Below are calculated values of density of states near the Fermi level, work function and maximum atomic spin moment for 10 films with (110) faces that contain iron. The calculations used PBEsol in GPAW.

```json
[
  {"crystal": "GaFeCo2(110)", "crystal structure": "–", "film": "8 Å, Ga at the surface", "DOS within 0.2 eV of the Fermi level (states/eV per atom)": 0.617, "work function (eV)": 4.782, "max. spin moment of an atom (μB)": 2.641},
  {"crystal": "KMnFeAs2(110)", "crystal structure": "Cmme", "film": "7.3 Å", "DOS within 0.2 eV of the Fermi level (states/eV per atom)": 0.699, "work function (eV)": 3.683, "max. spin moment of an atom (μB)": 2.620},
  {"crystal": "Mn2Fe5Co3(110)", "crystal structure": "–", "film": "10 Å, Mn at the surface", "DOS within 0.2 eV of the Fermi level (states/eV per atom)": 0.945, "work function (eV)": 4.906, "max. spin moment of an atom (μB)": 2.752},
  {"crystal": "Fe3Co2Ni5(110)", "crystal structure": "–", "film": "9 Å, Co at the surface", "DOS within 0.2 eV of the Fermi level (states/eV per atom)": 0.995, "work function (eV)": 4.734, "max. spin moment of an atom (μB)": 2.606},
  {"crystal": "Fe3Co(110)", "crystal structure": "P4/mmm", "film": "7.9 Å", "DOS within 0.2 eV of the Fermi level (states/eV per atom)": 0.824, "work function (eV)": 4.975, "max. spin moment of an atom (μB)": 2.680},
  {"crystal": "MnFePt2(110)", "crystal structure": "–", "film": "8 Å, Mn at the surface", "DOS within 0.2 eV of the Fermi level (states/eV per atom)": 0.854, "work function (eV)": 4.840, "max. spin moment of an atom (μB)": 3.798},
  {"crystal": "Fe(110)", "crystal structure": "bcc", "film": "3.9 Å", "DOS within 0.2 eV of the Fermi level (states/eV per atom)": 1.051, "work function (eV)": 3.976, "max. spin moment of an atom (μB)": 2.470},
  {"crystal": "FeW3(110)", "crystal structure": "Fm-3m", "film": "4.4 Å", "DOS within 0.2 eV of the Fermi level (states/eV per atom)": 1.180, "work function (eV)": 4.752, "max. spin moment of an atom (μB)": 1.497},
  {"crystal": "MnFeNi2(110)", "crystal structure": "Pmmm", "film": "8.0 Å", "DOS within 0.2 eV of the Fermi level (states/eV per atom)": 1.234, "work function (eV)": 4.886, "max. spin moment of an atom (μB)": 3.315},
  {"crystal": "FeCu(110)", "crystal structure": "P4/mmm", "film": "3.5 Å", "DOS within 0.2 eV of the Fermi level (states/eV per atom)": 1.074, "work function (eV)": 4.634, "max. spin moment of an atom (μB)": 2.665}
]
```

- The maximum atomic spin moment ranges from 1.497 μB for FeW3(110) to 3.798 μB for MnFePt2(110).
- Where the maximum atomic spin moment is larger, the work function is mostly larger too.
- Compare KMnFeAs2(110) with FeW3(110). The maximum atomic spin moment of KMnFeAs2(110) is larger, at 2.620 μB versus 1.497 μB. Its work function, at 3.683 eV versus 4.752 eV, is smaller all the same.
- The mean maximum atomic spin moment is 3.121 μB for the 4 crystals that contain manganese. It is 2.426 μB for the remaining ones.